Results for crystals that contain strontium: density, mean nearest-neighbour distance and formation energy

With MACE-MPA-0 in MACE, the density, mean nearest-neighbour distance and formation energy were calculated for 15 crystals that contain strontium, and the table collects the results.

```
crystal,density (g/cm³),mean nearest-neighbour distance (Å),formation energy (eV/atom)
Sr3CaMg8 (P3m1),2.2,3.34,-0.102
SrAl2 (cubic Laves),3.3,3.09,-0.261
SrGaIn (Pnma),5.6,3.00,-0.467
SrNi2As2 (P4/nmm),6.7,2.59,-0.654
BaSrFeBiSe6 (F-43m),5.5,2.73,-0.749
SrTe (rock salt),4.7,3.36,-1.769
Sr2InAgO4 (P4/mmm),5.2,2.23,-1.914
SrRuO3 (I4/mcm),6.3,2.12,-1.919
SrSn2PbO6 (Pmm2),7.4,2.17,-1.938
Sr2I2O (Ibam),4.5,2.80,-2.313
SrSnO3 (cubic perovskite),6.1,2.22,-2.339
Sr2TaInO6 (P2_1/c),6.8,2.13,-2.851
Ba2SrTi3O9 (Amm2),5.5,2.06,-3.250
SrZrO3 (R-3c),5.2,2.21,-3.398
SrSc2ZrO6 (Pmc2_1),4.8,2.13,-3.451
```

Crystals with a larger mean nearest-neighbour distance tend to have a higher formation energy as well. The tendency does not hold for SrZrO3 and SrRuO3: the mean nearest-neighbour distance of SrZrO3 is larger (2.21 Å against 2.12 Å), but its formation energy, −3.398 eV/atom, is lower than that of SrRuO3, −1.919 eV/atom.